# Minimum direct gap, mean nearest-neighbour distance and maximum zone-centre phonon frequency without LO shift of crystals of space group P6_3/mmc

The table lists the minimum direct gap, mean nearest-neighbour distance and maximum zone-centre phonon frequency without LO shift of 10 crystals of space group P6_3/mmc, calculated with PBEsol in VASP.

| crystal | minimum direct gap (eV) | mean nearest-neighbour distance (Å) | max. phonon at Γ, no LO shift (cm⁻¹) |
|---|---|---|---|
| NaGaO2 | 1.38 | 2.042 | 649.9 |
| NaYO2 | 1.95 | 2.164 | 585.4 |
| LiS | 1.06 | 2.355 | 453.7 |
| CsInO2 | 2.10 | 2.433 | 463.9 |
| NaBeAs | 1.39 | 2.505 | 583.7 |
| Li3As | 1.80 | 2.528 | 463.7 |
| BaO | 2.16 | 2.592 | 253.1 |
| SrIn2P2 | 0.29 | 2.705 | 276.1 |
| BaLiSb | 0.77 | 3.078 | 333.9 |
| K2S | 2.16 | 3.175 | 209.0 |

The mean nearest-neighbour distance is largest for K2S (3.175 Å) and smallest for NaGaO2 (2.042 Å). Across the table, the maximum zone-centre phonon frequency without LO shift tends to be lower in crystals whose mean nearest-neighbour distance is larger. NaBeAs departs from this pattern relative to LiS. Its mean nearest-neighbour distance is larger, 2.505 Å against 2.355 Å, while its maximum zone-centre phonon frequency without LO shift is higher, 583.7 cm⁻¹ against 453.7 cm⁻¹.